The table lists the effective hole mass, effective electron mass and minimum direct gap of 7 crystals that contain sulfur, calculated with RPBE in GPAW 26.7.0. The crystal structures used here had previously been relaxed with PBEsol. The mean atomic mass listed in the table is obtained from the formula and does not depend on the calculations.

```
crystal              hole mass (mₑ)  electron mass (mₑ)  mean atomic mass (u)  minimum direct gap (eV)
LaPS4 (I-4)                    0.88               0.473                  49.7                    2.086
YPS4 (I-4)                     0.60               1.424                  41.4                    2.229
MgS (rock salt)                0.53               0.351                  28.2                    3.924
GaInTeS (Pmn2_1)               0.37               0.249                  86.1                    1.115
CdS (zinc blende)              0.33               0.140                  72.2                    1.331
In2SeS (Pmn2_1)                0.31               0.224                  85.2                    1.396
Ge2Pb4TeSe4S (Amm2)            0.19               1.126                 120.8                    0.602
```

Minimum direct gap and mean atomic mass are negatively correlated in this set: crystals whose minimum direct gap is larger mostly have a lower mean atomic mass. The trend does not hold for In2SeS and CdS. Although the minimum direct gap of In2SeS, 1.396 eV, is larger than that of CdS, 1.331 eV, the mean atomic mass of In2SeS (85.2 u) is higher than that of CdS (72.2 u).